Calculated with LDA in SIESTA: densities of states near the Fermi level for 9 crystals that contain nitrogen. Structures were relaxed beforehand with r2SCAN. The mean atomic mass is fixed by the formula and is not a result of the runs.

| crystal | structure | mean atomic mass (u) | DOS within 0.2 eV of the Fermi level (states/eV per atom) |
|---|---|---|---|
| TaN | NiAs type | 97 | 0.252 |
| Zr2W3N5 | P-6m2 | 80 | 0.295 |
| Hf3InN4 | Pm-3m | 88 | 0.305 |
| ZrNb3CN3 | Amm2 | 53 | 0.311 |
| HfTaN | P31m | 124 | 0.395 |
| Ti3NbN4 | Pmmm | 37 | 0.407 |
| HfTi3N4 | I4/mmm | 47 | 0.411 |
| ZrVN2 | P4/mmm | 43 | 0.800 |
| Mn2N | P-31m | 41 | 0.900 |

Density of states near the Fermi level tends to be lower where mean atomic mass is higher. One exception: the mean atomic mass of HfTaN is higher than that of Zr2W3N5, 124 u against 80 u, yet its density of states near the Fermi level, 0.395 states/eV per atom, is higher than 0.295 states/eV per atom.